### Crystals of space group P6_3/mmc that contain oxygen: band gap, lattice parameter c, density and mean nearest-neighbour distance

We ran vdW-DF-cx calculations in SIESTA on 6 crystals of space group P6_3/mmc that contain oxygen, and the table shows the resulting band gap, lattice parameter c, density and mean nearest-neighbour distance.

```
crystal  band gap (eV)    c (Å)  density (g/cm³)  mean nearest-neighbour distance (Å)
GaInO2            0.00  13.2108              6.9                                 2.09
GaAgO2            0.63  12.4892              7.1                                 2.04
ScAgO2            2.15  12.4127              5.6                                 2.09
InCuO2            0.23  11.6532              6.2                                 1.93
GaCuO2            0.87  11.5323              6.2                                 1.90
LiNbO2            1.65  10.4930              5.7                                 2.12
```

Crystals with a larger band gap mostly have a lower density, although the trend is not strict. One exception to this is GaAgO2, which has a larger band gap than GaInO2 (0.63 eV against 0.00 eV), yet its density of 7.1 g/cm³ is higher than the 6.9 g/cm³ of GaInO2. Taken as a group, the 3 crystals that contain gallium have a mean band gap of 0.50 eV, the others one of 1.34 eV.